On the formation energy, Young's modulus and Poisson's ratio of crystals that contain nickel

In the table that follows, 18 crystals that contain nickel are listed together with their formation energy, Young's modulus and Poisson's ratio, as calculated with PBEsol in VASP 6.6.1.

```
crystal        structure  formation energy (eV/atom)  Young's modulus (GPa)  Poisson's ratio
HfNi2        cubic Laves                     −0.5072                  235.4            0.300
Ni3Se2               R32                     −0.3129                  140.2            0.312
FeNiSi4           P4/mmm                     −0.4821                  176.2            0.340
InNiAg              P3m1                     −0.0149                   69.9            0.409
Al3NiPt             P3m1                     −0.8020                  212.2            0.266
NiS          zinc blende                     −0.4021                   54.0            0.428
NiPtSiGe            P4mm                     −0.4289                  158.6            0.350
ZnNi2Ge          Heusler                     −0.2882                  113.2            0.393
Ta2CoNi             Pmmm                     −0.1512                  160.5            0.386
AlNi                Pmmn                     −0.6164                  184.3            0.315
NiB                 Pnma                     −0.2989                  318.2            0.310
Be3Ni         Cu3Au type                     −0.2752                  195.0            0.295
Hf2NiPtGe2           R3m                     −0.8809                  191.3            0.297
LuScNi2Sb2           R3m                     −0.9219                  173.1            0.239
Zn2Ni6C            Fm-3m                     −0.2194                  225.3            0.321
InNi2AuBi           P3m1                     −0.0767                  100.3            0.354
Al4NiPtIrRu         Pmmm                     −0.8430                  242.1            0.310
CoNiPt              I4mm                     −0.0391                  297.7            0.298
```

The values of the Poisson's ratio extend from 0.239, obtained for LuScNi2Sb2, up to 0.428, obtained for NiS. Crystals with a higher Poisson's ratio tend to have a lower Young's modulus. The tendency does not hold for NiB and LuScNi2Sb2. Here NiB has the higher Poisson's ratio (0.310, against 0.239 for LuScNi2Sb2), but its Young's modulus, 318.2 GPa, is higher than the 173.1 GPa found for LuScNi2Sb2. A nearly equal Poisson's ratio is found for Hf2NiPtGe2 (0.297) and CoNiPt (0.298), whereas the Young's modulus is 191.3 GPa for the former and 297.7 GPa for the latter. Some of these crystals exist only on paper, and calculations of this kind do not show which of them can be made.